# Density, effective hole mass, minimum direct gap and formation energy in a set of crystals that contain sulfur

The table covers 12 crystals that contain sulfur. Its columns give the density, effective hole mass, minimum direct gap and formation energy, computed with PBEsol in VASP.

| crystal | density (g/cm³) | hole mass (mₑ) | minimum direct gap (eV) | formation energy (eV/atom) |
|---|---|---|---|---|
| Pb2TeS5 (C2/c) | 5.889 | 0.415 | 0.8 | -0.14 |
| Pb4Te2SeS (R3m) | 7.609 | 0.581 | 1.2 | -0.28 |
| ZnAg2SiS4 (I-4) | 4.504 | 0.916 | 1.7 | -0.51 |
| Zn6Te2Se3S (P3m1) | 5.357 | 0.236 | 0.4 | -0.56 |
| Zn5TeSe2S2 (R3m) | 5.067 | 0.251 | 0.3 | -0.63 |
| MgCd4SeS4 (R3m) | 4.515 | 0.359 | 0.8 | -0.76 |
| Na5InSe2S2 (P2_1) | 3.065 | 0.553 | 1.7 | -0.99 |
| CaBeSeS (P3m1) | 2.950 | 1.109 | 1.7 | -1.05 |
| Mg4PbSe2S3 (I4mm) | 4.343 | 0.864 | 1.1 | -1.15 |
| ScCuS2 (R-3m) | 3.391 | 0.441 | 1.8 | -1.20 |
| Ba2Ca2BiAsS (I4mm) | 4.797 | 0.198 | 0.4 | -1.34 |
| LaSc2S4I (P4/mmm) | 3.373 | 0.605 | 0.7 | -1.81 |

Compare the effective hole mass with the minimum direct gap. In most cases the crystal whose effective hole mass is larger also has the larger minimum direct gap. Mg4PbSe2S3 is an exception. Its effective hole mass is larger than that of ScCuS2 (0.864 mₑ against 0.441 mₑ). Yet its minimum direct gap is smaller: 1.1 eV against 1.8 eV. Another counter-example is LaSc2S4I compared with Na5InSe2S2. The larger effective hole mass belongs to LaSc2S4I, with 0.605 mₑ against 0.553 mₑ. Even so, LaSc2S4I has a minimum direct gap of 0.7 eV, which is smaller than the 1.7 eV of Na5InSe2S2. The mean effective hole mass is 0.371 mₑ for the 4 crystals that contain tellurium, and 0.631 mₑ for the rest.